Calculations with PBEsol in VASP 6.6.1 provided the transverse speed of sound, shear modulus and volume per atom of 7 crystals that contain lithium, which are presented in the following table.

| crystal | structure | transverse speed of sound (km/s) | shear modulus (GPa) | volume per atom (Å³) |
|---|---|---|---|---|
| KLiTe | P4/nmm | 1.96 | 12.69 | 29.12 |
| CsRbLiInCl6 | F-43m | 1.95 | 13.30 | 26.21 |
| LiI | rock salt | 1.87 | 15.15 | 25.70 |
| Li2Cu2TeSe | P4mm | 1.91 | 20.67 | 16.95 |
| LiC | I4_1/acd | 4.42 | 26.73 | 11.49 |
| LiLaCdP2 | Pmmm | 2.66 | 39.30 | 19.15 |
| LiCrS2 | C2/m | 3.63 | 45.17 | 14.91 |

The volume per atom ranges from 11.49 Å³ for LiC to 29.12 Å³ for KLiTe. Crystals with a higher shear modulus tend to have a smaller volume per atom, although the trend is not without exceptions. One departure from the trend concerns LiLaCdP2 and Li2Cu2TeSe. With 39.30 GPa against 20.67 GPa, LiLaCdP2 has the higher shear modulus, but its volume per atom (19.15 Å³) is larger than that of Li2Cu2TeSe (16.95 Å³).